# Crystals of space group P4/mmm: maximum zone-centre phonon frequency without LO shift, mean nearest-neighbour distance and Fermi velocity

All values in the table are calculated results: the maximum zone-centre phonon frequency without LO shift, mean nearest-neighbour distance and Fermi velocity of 8 crystals of space group P4/mmm, obtained with r2SCAN in the unnamed code.

```
crystal,"max. phonon at Γ, no LO shift (cm⁻¹)",mean nearest-neighbour distance (Å),mean Fermi velocity (×10⁵ m/s)
ZrVSi2,444,2.5678,3.18
HfTi3,218,2.9223,2.95
Eu2TeS,154,3.1277,1.39
NbRhIr2,205,2.7470,6.41
ScHfCu2,220,2.7755,3.02
TaAlCu2,299,2.5749,6.49
ZrHfSiGe,342,2.7027,4.53
NbAlCu2,298,2.5766,5.16
```

- The largest mean nearest-neighbour distance we found belongs to Eu2TeS, at 3.1277 Å. The smallest belongs to ZrVSi2, at 2.5678 Å.
- Crystals with a larger mean nearest-neighbour distance mostly have a lower maximum zone-centre phonon frequency without LO shift.
- One case that goes against this is HfTi3 compared with NbRhIr2. With a mean nearest-neighbour distance of 2.9223 Å against 2.7470 Å, HfTi3 has the larger mean nearest-neighbour distance, but its maximum zone-centre phonon frequency without LO shift of 218 cm⁻¹ is higher than the 205 cm⁻¹ of NbRhIr2.
- Although ZrVSi2 and NbAlCu2 are very close in mean nearest-neighbour distance, at 2.5678 Å and 2.5766 Å, their maximum zone-centre phonon frequencies without LO shift of 444 cm⁻¹ and 298 cm⁻¹ are far apart.